Overview of the calculated outward shift of the neighbours and maximum shift of a host atom of lanthanum vacancies

The table reports outward shift of the neighbours and maximum shift of a host atom for 13 lanthanum vacancies. These values were not measured but calculated, with PBE in VASP.

| crystal | crystal structure | defect | mean outward shift of neighbours (Å) | max. shift of a host atom (Å) |
|---|---|---|---|---|
| LaRuSi | P4/nmm | La vacancy, cell of 23 atoms | −0.016 | 0.05 |
| LaLuTe6 | – | La vacancy, sheet, cell of 31 atoms | −0.028 | 0.08 |
| LaMnSi | P4/nmm | La vacancy, cell of 23 atoms | −0.036 | 0.12 |
| LaCl3 | P6_3/m | La vacancy, cell of 23 atoms | 0.111 | 0.23 |
| LaCuSeO | P4/nmm | La vacancy, cell of 31 atoms | 0.241 | 0.24 |
| LaBeSbO | P4/nmm | La vacancy, cell of 31 atoms | 0.249 | 0.25 |
| LaAlO3 | R-3c | La vacancy, cell of 39 atoms | 0.090 | 0.25 |
| La2TiZnO6 | R-3 | La vacancy, cell of 29 atoms | 0.257 | 0.26 |
| La2HfWO8 | Pc | La vacancy (site 1 of 2), cell of 23 atoms | 0.223 | 0.46 |
| La5YO9 | P3m1 | La vacancy (site 5 of 5), cell of 44 atoms | 0.352 | 0.70 |
| La2O3 | P-3m1 | La vacancy, +2% biaxial strain in the (0001) plane, cell of 29 atoms | 0.358 | 0.94 |
| La3YO6 | P3m1 | La vacancy (site 1 of 3), cell of 29 atoms | 0.378 | 0.94 |
| La2I3Br3 | P-6 | La vacancy (next to 3 Br and 6 I), cell of 23 atoms | 0.111 | 1.21 |

Values of the maximum shift of a host atom range from 0.05 Å for the La vacancy in LaRuSi to 1.21 Å for the La vacancy in La2I3Br3. Crystals with a larger maximum shift of a host atom tend to have a larger outward shift of the neighbours as well. One deviation is seen for the La vacancy in La2I3Br3 compared with the La vacancy in La2TiZnO6: the maximum shift of a host atom is larger for the La vacancy in La2I3Br3 (1.21 Å) than for the La vacancy in La2TiZnO6 (0.26 Å), whereas the outward shift of the neighbours of the La vacancy in La2I3Br3 (0.111 Å) is smaller than that of the La vacancy in La2TiZnO6 (0.257 Å).